### Calculated work function and density of states near the Fermi level of films with (11-20) faces

The values below are calculated with rVV10 in VASP and cover the work function and density of states near the Fermi level of 12 films with (11-20) faces. We use crystal structures that were previously relaxed with PBEsol.

| crystal | crystal structure | film | work function (eV) | DOS within 0.2 eV of the Fermi level (states/eV per atom) |
|---|---|---|---|---|
| ZnPbPN(11-20) | P3m1 | 7.5 Å | 5.127 | 0.2 |
| Ca6Mg4N5(11-20) | – | 9 Å, Mg at the surface | 3.450 | 0.4 |
| Ba4Ca6N5(11-20) | – | 9 Å, Ba at the surface | 2.505 | 0.4 |
| Ti2CoO3(11-20) | – | 8 Å, Co at the surface | 4.608 | 0.4 |
| Ti2SnO3(11-20) | – | 8 Å, Sn at the surface | 3.942 | 0.5 |
| WP(11-20) | WC type | 11.2 Å | 4.908 | 0.6 |
| NbN(11-20) | WC type | 5.9 Å | 4.329 | 0.6 |
| TiWPC(11-20) | R3m | 9.4 Å | 4.548 | 0.6 |
| Ni2AsP(11-20) | P-6m2 | 5.2 Å | 5.074 | 0.7 |
| TiO(11-20) | – | 8 Å, Ti at the surface | 4.085 | 0.8 |
| LaNi2Si(11-20) | R-3m | 8.0 Å | 3.939 | 0.8 |
| RuMo(11-20) | WC type | 9.6 Å | 4.568 | 1.0 |

With 5.127 eV, ZnPbPN(11-20) tops the table in work function, and Ba4Ca6N5(11-20) comes last with 2.505 eV. The work function and the density of states near the Fermi level show no clear relation in this table. The density of states near the Fermi level separates Ti2CoO3(11-20) (0.4 states/eV per atom) clearly from RuMo(11-20) (1.0 states/eV per atom), even though their values of work function are nearly equal at 4.608 eV and 4.568 eV. The 4 crystals that contain phosphorus have a mean work function of 4.914 eV, and the others one of 3.928 eV.